Runs in SIESTA 5.4.2 with PBE gave the degree of spin polarisation near the Fermi level, density of states near the Fermi level and net spin moment per atom of the 8 crystals of space group C2/m listed in the table. The calculations started from structures already relaxed with PBEsol. The column for mean atomic mass came from the chemical formula alone, not from any calculation.

| crystal | degree of spin polarisation (%) | mean atomic mass (u) | DOS within 0.2 eV of the Fermi level (states/eV per atom) | net moment per atom (μB) |
|---|---|---|---|---|
| Co3Cu2 | 68.5 | 61 | 1.0 | 0.98 |
| FeCo4 | 68.3 | 58 | 0.9 | 1.81 |
| Co6Ir | 48.1 | 78 | 1.3 | 1.41 |
| Mn2Cu3 | 36.0 | 60 | 0.7 | 1.34 |
| HfMnSi2Pb2 | 29.8 | 117 | 0.6 | 0.58 |
| TaMnSi2Pb2 | 27.2 | 118 | 0.6 | 0.56 |
| Ti3CrN4 | 23.9 | 31 | 0.4 | 0.14 |
| NaScMn4As4 | 14.1 | 59 | 0.6 | 0.75 |

The degree of spin polarisation near the Fermi level ranged from 14.1 % for NaScMn4As4 up to 68.5 % for Co3Cu2. The table showed a tendency for the degree of spin polarisation near the Fermi level to be higher in crystals whose density of states near the Fermi level was higher. Against this tendency, the degree of spin polarisation near the Fermi level of Co6Ir (48.1 %) was lower than that of Co3Cu2 (68.5 %), even though Co6Ir had the higher density of states near the Fermi level (1.3 states/eV per atom against 1.0 states/eV per atom). Mean degree of spin polarisation near the Fermi level: 61.6 % for the 3 crystals that contain cobalt, 26.2 % for the others.